Calculated values of volume per atom, maximum zone-centre phonon frequency without LO shift, minimum optical phonon frequency and band gap are given below for 13 crystals that contain silicon. All calculations used GFN1-xTB and were run in tblite 0.8.0.

```
crystal            volume per atom (Å³)  max. phonon at Γ, no LO shift (cm⁻¹)  min. optical phonon at Γ (cm⁻¹)  band gap (eV)
Si8GeC (Imm2)                     19.57                                   492                            81.79           0.18
Si9Sn (I-4)                       22.70                                   459                            98.94           0.43
SiC (P6_3/mmc)                    15.48                                   889                            43.34           1.56
Si5SnN8 (Pm)                      11.57                                   931                            94.14           1.63
Si2Ge3C (P3m1)                    19.91                                   522                            57.51           0.00
Si3Ge2SnC2 (Cmm2)                 16.30                                   750                            26.60           0.00
Si5Ge2Pb (R3m)                    24.71                                   443                            30.82           0.00
SiGe7 (Pmm2)                      24.04                                   310                            60.26           0.00
TaSi3Ge3C (Cm)                    19.00                                   688                            52.99           0.00
Si4Ge5Sn (R3m)                    24.00                                   348                            32.42           0.00
Si5PbN8 (R-3m)                     9.75                                   735                           136.72           1.76
HfSi5N8 (R-3m)                     9.41                                   759                           136.68           1.51
ZrSi3C4 (Amm2)                    12.46                                   745                           115.41           1.22
```

Broadly, volume per atom and band gap move in opposite directions: where the volume per atom is larger, the band gap is usually smaller. Compare Si9Sn with Si3Ge2SnC2: volume per atom 22.70 Å³ against 16.30 Å³, band gap 0.43 eV against 0.00 eV. Here the larger volume per atom comes with a larger band gap, contrary to the tendency. For the 7 entries that contain germanium, the mean band gap is 0.03 eV. The remaining entries have a mean of 1.35 eV.